# Table of maximum atomic spin moment and gap between filled and empty levels for point defects in crystals that contain yttrium

HSE06@PBE calculations in GPAW 26.7.0 supply the maximum atomic spin moment and gap between filled and empty levels for the 11 point defects in crystals that contain yttrium of this table. The crystal structures were relaxed with r2SCAN beforehand.

\begin{tabular}{lrrrr}
\hline
crystal & crystal structure & defect & max. spin moment of an atom (μB) & gap between filled and empty levels (eV) \\
\hline
YClO & P4/nmm & Zr-doped, cell of 24 atoms & 0.5 & 1.754 \\
Cs2NaYF6 & Fm-3m & 8.33\% S & 0.4 & 1.799 \\
LuYTa2O8 & C2 & H interstitial, cell of 25 atoms & 0.4 & 1.115 \\
YPO4 & I4\_1/amd & F-doped, cell of 36 atoms & 0.3 & 2.797 \\
Y2TaNbO8 & C2 & 6.25\% P & 0.3 & 1.535 \\
YAlO3 & R32 & 8.33\% N & 0.2 & 2.063 \\
YNbO4 & C2/c & 3.12\% N & 0.2 & 2.054 \\
YAsO4 & I4\_1/a & Hf-doped, cell of 24 atoms & 0.2 & 1.593 \\
Y2PF3 & Cmmm & C-doped, cell of 24 atoms & 0.2 & 1.794 \\
Ba2YInTe5 & Cmc2\_1 & Sb-doped, cell of 36 atoms & 0.2 & 0.654 \\
Y2O3 & R-3c & H interstitial, cell of 31 atoms & 0.2 & 2.627 \\
\hline
\end{tabular}

At 2.797 eV, the gap between filled and empty levels of F-doped YPO4 is the largest in the table. That of Sb-doped Ba2YInTe5, at 0.654 eV, is the smallest. Across these crystals, the gap between filled and empty levels gives no clear guide to the maximum atomic spin moment.